This memo covers 7 sheets that contain tungsten. For each one the table gives mean nearest-neighbour distance and ionisation energy, as calculated with revPBE in GPAW.

| crystal | mean nearest-neighbour distance (Å) | ionisation energy (eV) |
|---|---|---|
| WSeS | 2.47 | 5.3 |
| WTe2 | 2.75 | 4.6 |
| WSe2 | 2.56 | 5.0 |
| WMoSe4 | 2.55 | 5.1 |
| WO2 | 2.06 | 6.2 |
| WMoTe4 | 2.74 | 4.7 |
| WMoS4 | 2.42 | 5.7 |

WO2 comes out on top for ionisation energy with 6.2 eV, while WTe2 sits at the bottom with 4.6 eV. If you order the table by mean nearest-neighbour distance, it is ordered by ionisation energy in reverse, without exception.